This table holds calculated values of the Poisson's ratio and shear modulus for 11 crystals that contain cadmium. All calculations used optB88-vdW and were run in CP2K.

| crystal | Poisson's ratio | shear modulus (GPa) |
|---|---|---|
| Cd4TeSe3 (P-43m) | 0.37 | 13 |
| CdSe (zinc blende) | 0.37 | 13 |
| CdAg (CsCl type) | 0.41 | 14 |
| Cd4TeSeS2 (P4mm) | 0.32 | 18 |
| Ca3Tl2Cd (P-3m1) | 0.26 | 19 |
| Ga2CdS4 (spinel) | 0.36 | 23 |
| Cd4Te3S (Pm-3m) | 0.30 | 24 |
| CdGeAs2 (I-42d) | 0.29 | 25 |
| CdPbSe2 (P4/mmm) | 0.28 | 25 |
| CdPb3Se4 (Pm-3m) | 0.27 | 25 |
| Cd3PbSe4 (Pm-3m) | 0.29 | 27 |

In most cases, the crystal with the higher Poisson's ratio has the lower shear modulus. Compare CdGeAs2 and Ca3Tl2Cd: CdGeAs2 has a higher Poisson's ratio, 0.29 against 0.26, and still its shear modulus of 25 GPa is higher than the 19 GPa of Ca3Tl2Cd. The mean shear modulus is 26 GPa among the 3 crystals that contain lead and 19 GPa among all others.